# Overview of elastic constant C44, volume per atom and shear modulus in crystals that contain germanium

The table lists the elastic constant C44, volume per atom and shear modulus of 13 crystals that contain germanium, calculated with PET-OMat-S in UPET. Some of these crystals exist only on paper. Calculations of this kind do not tell whether all of them can be made.

| crystal | structure | C44 (GPa) | volume per atom (Å³) | shear modulus (GPa) |
|---|---|---|---|---|
| Si6GeC7 | R3m | 151.94 | 10.716 | 177.2 |
| Mg2GeSnO6 | R3 | 68.33 | 10.719 | 80.9 |
| Co2Ni6Si3Ge | P3m1 | 50.37 | 11.090 | 55.3 |
| LiNi2Ge | Heusler | 98.92 | 11.370 | 36.0 |
| Si2Ge2PbC5 | R3m | 119.57 | 12.681 | 133.2 |
| Ni3Ir3Si2Ge | P-6 | 99.98 | 12.757 | 71.3 |
| GeO2 | P3_121 | 34.41 | 14.391 | 27.2 |
| Ge5C3 | P-43m | 106.79 | 14.714 | 88.9 |
| CrAl2FeGe2 | P-4m2 | 58.36 | 14.996 | 59.4 |
| PdRuGe | half-Heusler | 38.41 | 16.263 | 53.6 |
| Ta6NiGe2 | P-62m | 92.06 | 16.716 | 81.7 |
| SiGe | wurtzite | 44.24 | 21.947 | 51.9 |
| Si2Ge3Sn2C | R3m | 32.13 | 22.587 | 16.2 |

There is a positive tendency: where the elastic constant C44 is higher, the shear modulus is usually higher. One exception is LiNi2Ge compared with Co2Ni6Si3Ge. Its elastic constant C44 of 98.92 GPa exceeds the 50.37 GPa of Co2Ni6Si3Ge, while its shear modulus of 36.0 GPa is lower than the 55.3 GPa of Co2Ni6Si3Ge. Of the crystals in the table, Si6GeC7 has the highest shear modulus, at 177.2 GPa, and Si2Ge3Sn2C has the lowest shear modulus, at 16.2 GPa.